Below you will find 13 crystals of space group Pmn2_1. Their minimum optical phonon frequency and density were calculated with SevenNet-0, and SevenNet was the program used.

| crystal | min. optical phonon at Γ (cm⁻¹) | density (g/cm³) |
|---|---|---|
| NiRuSi2 | 97.05 | 6.871 |
| Zn2TeSe | 40.40 | 5.278 |
| YTi2AuO6 | -125.76 | 6.413 |
| CuAg2Sn | 55.21 | 9.292 |
| PtRuRe2Si2 | 43.11 | 14.196 |
| MnCoB2 | 152.45 | 7.014 |
| Pt2SiGe | 11.81 | 12.484 |
| MgCuO2 | 65.95 | 4.144 |
| Si3Ge | 98.02 | 3.058 |
| InNi2Sb | 49.81 | 8.870 |
| IrRuSiGe | 69.01 | 11.140 |
| LiAgH2 | -39.04 | 4.761 |
| LuTaO4 | 17.06 | 5.419 |

Next, look at density against minimum optical phonon frequency. Here the values do not follow any clear pattern. Splitting the table into two groups helps. Those that contain ruthenium, 3 crystals in all, average 10.736 g/cm³ in density, compared with 6.673 g/cm³ for the rest. A quick scan shows that the density ranges from 3.058 g/cm³ for Si3Ge up to 14.196 g/cm³ for PtRuRe2Si2. In this table, a negative phonon frequency stands for an imaginary frequency. An imaginary frequency tells us that the structure is not stable in this form.